Table of work function and net spin moment per atom for films that contain gadolinium

Table 1 lists the work function and net spin moment per atom of 6 films that contain gadolinium. I calculated all values with LDA in VASP.

| crystal | crystal structure | film | work function (eV) | net moment per atom (μB) |
|---|---|---|---|---|
| CaGdGe2(001) | – | 8 Å, Gd at the surface | 3.41 | 1.74 |
| GdN(001) | rock salt | 4.9 Å | 2.56 | 3.50 |
| GdLu2Sb3(001) | – | 9 Å, Lu at the surface | 4.34 | 1.17 |
| Gd3Y2N5(001) | – | 12 Å, Y at the surface | 3.31 | 2.10 |
| GdY2Sb3(001) | – | 9 Å, Y at the surface | 4.19 | 1.17 |
| GdSb(001) | – | 9 Å, Gd at the surface | 4.11 | 3.49 |

At 4.34 eV, the work function of GdLu2Sb3(001) is the largest in the table. The smallest work function, 2.56 eV, belongs to GdN(001). I observe a general tendency for the net spin moment per atom to be smaller in crystals whose work function is larger, with some exceptions. The trend breaks down for GdSb(001) relative to CaGdGe2(001). Its work function is larger, at 4.11 eV against 3.41 eV, but its net spin moment per atom is larger, at 3.49 μB against 1.74 μB. Of the crystals in the table, 3 contain antimony. Their work function averages 4.21 eV, against 3.09 eV for all others.